# Calculated mean nearest-neighbour distance and density of crystals that contain ruthenium

For 9 crystals that contain ruthenium, mean nearest-neighbour distance and density were calculated with PBEsol in Quantum ESPRESSO and are tabulated below.

```
crystal             mean nearest-neighbour distance (Å)  density (g/cm³)
KScRu2O6 (P4/mmm)                                 2.057             5.62
NiRu2Si6 (Immm)                                   2.328             5.67
TiNb3Al4Ru8 (R-3m)                                2.620             9.10
Ru4GeP (P4mm)                                     2.322            10.13
Ru3O (P-31c)                                      2.225            10.95
Ag2RhRu (P4/mmm)                                  2.686            11.46
Rh5Ru (C2/m)                                      2.650            12.62
TaNbRu3W (P4mm)                                   2.680            13.83
RuRe3 (Imm2)                                      2.681            19.25
```

Where the density is higher, the mean nearest-neighbour distance is usually larger too. An exception: Ru3O has the higher density (10.95 g/cm³ against 5.67 g/cm³ for NiRu2Si6) but a smaller mean nearest-neighbour distance (2.225 Å against 2.328 Å).